Calculations with PBEsol in Elk gave the band gaps of 6 crystals of space group I-4m2. The table shows the results. These calculations start from structures relaxed beforehand with LDA. The mean atomic mass comes from the chemical formula, not from the calculations.

```json
[
  {"crystal": "Al2InP3", "band gap (eV)": 1.43, "mean atomic mass (u)": 44},
  {"crystal": "Al2InAs3", "band gap (eV)": 1.12, "mean atomic mass (u)": 66},
  {"crystal": "GaIn2As3", "band gap (eV)": 0.00, "mean atomic mass (u)": 87},
  {"crystal": "Al2InSb3", "band gap (eV)": 0.90, "mean atomic mass (u)": 89},
  {"crystal": "GeSn", "band gap (eV)": 0.00, "mean atomic mass (u)": 96},
  {"crystal": "GaIn2Sb3", "band gap (eV)": 0.00, "mean atomic mass (u)": 111}
]
```

The mean atomic mass and the band gap tend to move in opposite directions. A higher mean atomic mass usually goes with a smaller band gap. Al2InSb3 and GaIn2As3 go against this trend. Al2InSb3 has the higher mean atomic mass of the two, 89 u against 87 u. Yet its band gap is larger: 0.90 eV against 0.00 eV. Among these crystals, 3 contain aluminium. Their mean band gap is 1.15 eV. For the rest it is 0.00 eV.